### Mean nearest-neighbour distance and in-plane Young's modulus across sheets that contain cadmium

This table covers 6 sheets that contain cadmium. Their mean nearest-neighbour distance and in-plane Young's modulus were calculated in VASP 6.6.1 at the r2SCAN level.

| crystal | mean nearest-neighbour distance (Å) | in-plane Young's modulus (N/m) |
|---|---|---|
| CdSnO2 | 2.2018 | 21.0 |
| CdF2 | 2.2560 | 41.2 |
| CdSnSe2 | 2.6287 | 29.3 |
| CdCl2 | 2.6521 | 28.0 |
| CdBi2Se4 | 2.8472 | 86.8 |
| CdI2 | 3.0143 | 24.3 |

Within this set, in-plane Young's modulus and mean nearest-neighbour distance appear unrelated. Of all entries, CdBi2Se4 has the highest in-plane Young's modulus, at 86.8 N/m, and CdSnO2 the lowest, at 21.0 N/m.